## Crystals of two elements: static permittivity, refractive index and band gap

Take 9 crystals of two elements. Their static permittivity, refractive index and band gap were worked out with PBEsol in VASP, and that is what the table shows.

| crystal | structure | static relative permittivity | long-wavelength refractive index | band gap (eV) |
|---|---|---|---|---|
| TiO2 | Pbca | 63.58 | 2.67 | 2.32 |
| CaH2 | Pnma | 10.74 | 2.16 | 2.80 |
| MgF2 | P6_222 | 2.99 | 1.23 | 6.51 |
| BSb | zinc blende | 12.00 | 3.36 | 0.65 |
| NaN3 | R-3m | 4.94 | 1.53 | 4.00 |
| TiO2 | I4_1/amd | 48.55 | 2.59 | 2.06 |
| Y2O3 | P-3m1 | 19.26 | 2.12 | 4.12 |
| SnF2 | P2_12_12_1 | 18.00 | 1.93 | 3.16 |
| LiI | wurtzite | 4.98 | 1.81 | 4.32 |

The refractive index and the static permittivity go the same way on the whole, in that the higher the one, the higher the other, as a rule rather than without fail. The tendency does not hold for every pair. CaH2 has the higher refractive index (2.16 against 1.93 for SnF2), yet its static permittivity of 10.74 is lower than that of SnF2, at 18.00. Of the crystals here, 3 contain oxygen. Their mean static permittivity is 43.80, against 8.94 for the others. Band gaps calculated with PBEsol usually come out smaller than measured ones.